I ran PBEsol calculations in PySCF for 12 crystals that contain selenium, and the table collects the resulting minimum direct gaps. I used crystal structures that had already been relaxed with PBE. I include the mean atomic mass for reference. It depends only on the formula.

| crystal | minimum direct gap (eV) | mean atomic mass (u) |
|---|---|---|
| Pb5Se4S (Immm) | 0.34 | 138.39 |
| Pb3SeS2 (P-3m1) | 0.21 | 127.45 |
| HfSe2 (P2_1/c) | 0.86 | 112.14 |
| ZnPbSe2 (P3m1) | 1.20 | 107.63 |
| In2CdSe4 (I-42m) | 0.64 | 93.99 |
| Nb2Pd3Se8 (Pbam) | 0.68 | 87.45 |
| Cd2SeS (R3m) | 0.45 | 83.96 |
| BaPSe3 (P2_1/c) | 2.03 | 81.04 |
| KSbSe2 (P2/c) | 1.14 | 79.70 |
| LaCuSeO (P4/nmm) | 1.37 | 74.36 |
| Zn2SeS (P6_3mc) | 1.20 | 60.45 |
| Zn2SeS (R3m) | 1.14 | 60.45 |

The largest minimum direct gap in the table belongs to BaPSe3, at 2.03 eV, and the smallest to Pb3SeS2, at 0.21 eV. I see a general tendency for the mean atomic mass to be lower when the minimum direct gap is larger. It is a tendency, not a law. The rule does not hold for BaPSe3 compared with Zn2SeS (R3m). Its minimum direct gap is larger (2.03 eV versus 1.14 eV), but its mean atomic mass is higher (81.04 u versus 60.45 u). If I separate the 3 crystals that contain lead from the others, their mean minimum direct gap comes to 0.58 eV, compared with 1.06 eV.